**Results for crystals of space group Amm2: density and mean nearest-neighbour distance**

Calculations with optB88-vdW, performed in VASP 6.6.1, provide the density and mean nearest-neighbour distance of the 7 crystals of space group Amm2 tabulated below. Unlike the other columns, the mean atomic mass is derived from the formula alone and not from the calculations.

```
crystal      density (g/cm³)  mean atomic mass (u)  mean nearest-neighbour distance (Å)
V3B2C                  5.237                    31                               1.8686
Nb3B2C                 7.007                    52                               1.9628
Mo3B2C                 8.027                    54                               1.9019
Ti3Al4Mo3              5.652                    54                               2.5523
Hf3Ti2NbN6            10.161                    67                               2.1681
Ti3CoPd2Ge3            7.676                    70                               2.4963
Ta3B2C                13.124                    96                               1.9672
```

Of all crystals listed, Ta3B2C shows the highest density (13.124 g/cm³). At the other end of the range stands V3B2C, with 5.237 g/cm³. The density and the mean atomic mass show a broad tendency to go together. Crystals with a higher density mostly also have a higher mean atomic mass. Against this tendency, Nb3B2C has a higher density than Ti3Al4Mo3 (7.007 g/cm³ and 5.652 g/cm³) but a lower mean atomic mass (52 u and 54 u). Since density is mean atomic mass over volume per atom, heavier atoms can be outweighed by a larger volume per atom. This is the case for Ti3Al4Mo3, whose volume per atom of 15.85 Å³ exceeds the 12.34 Å³ of Nb3B2C, making Ti3Al4Mo3 the less dense of the two. The sequence V3B2C 5.237 g/cm³, Nb3B2C 7.007 g/cm³, Ta3B2C 13.124 g/cm³ follows one element down its group while the other elements stay the same. Over this sequence the density goes up at each step.